Using SevenNet-0 within SevenNet, we calculated the mean nearest-neighbour distance and surface energy of 10 films with (001) faces that contain oxygen. The results are collected in the table.

```
crystal       crystal structure    film  mean nearest-neighbour distance (Å)  surface energy (J/m²)
CsClO4(001)               F-43m  16.2 Å                                 1.78                   0.05
RbReO4(001)              I4_1/a  13.0 Å                                 1.96                   0.15
BaGeO3(001)          P2_12_12_1   6.4 Å                                 1.95                   0.39
Ba2PbO4(001)             I4/mmm  13.3 Å                                 2.34                   0.51
YO(001)               rock salt  14.5 Å                                 2.34                   0.67
TiO2(001)              I4_1/amd  16.7 Å                                 1.95                   1.03
NiWO4(001)                 P2/c   9.9 Å                                 1.89                   1.04
TaInO4(001)                P2/c  10.3 Å                                 1.96                   1.13
Al4GeO8(001)               C2/m  15.2 Å                                 1.80                   1.34
ZrTiO4(001)                P2_1   5.1 Å                                 1.94                   1.91
```

Among the crystals considered, ZrTiO4(001) has the highest surface energy (1.91 J/m²), while CsClO4(001) has the lowest (0.05 J/m²). The present results reveal no clear association between mean nearest-neighbour distance and surface energy. BaGeO3(001) and ZrTiO4(001) are almost identical in mean nearest-neighbour distance, with 1.95 Å and 1.94 Å, but differ markedly in surface energy: 0.39 J/m² against 1.91 J/m².